For 11 crystals of four elements, the densities of states near the Fermi level were calculated with PBEsol using GPAW 26.7.0, and the results are collected below. The mean atomic mass is not a calculated result but follows from the chemical formula.

| crystal | structure | mean atomic mass (u) | DOS within 0.2 eV of the Fermi level (states/eV per atom) |
|---|---|---|---|
| ZrHfW2Mo2 | Imm2 | 138 | 0.5 |
| FeCo2Ni2Pt3 | P4mm | 110 | 1.3 |
| Li2WSnTe6 | R3 | 108 | 0.5 |
| GaAu2BC2 | P-6m2 | 83 | 0.3 |
| ZrHf2NbSi4 | Pmmm | 82 | 0.5 |
| TiNb2NiCu6 | P4mm | 67 | 0.8 |
| Cu2IrReN6 | R-3 | 59 | 0.6 |
| SrCu4CS | P-6m2 | 55 | 0.2 |
| KNiS6I | P312 | 46 | 0.6 |
| Al5CoNi2Ru | Pmm2 | 46 | 0.8 |
| Zr2Ti2NbN5 | Immm | 44 | 0.4 |

The table shows no clear relation between mean atomic mass and density of states near the Fermi level. Averaged over the 4 crystals that contain nickel, the density of states near the Fermi level is 0.9 states/eV per atom, against 0.4 states/eV per atom for the rest.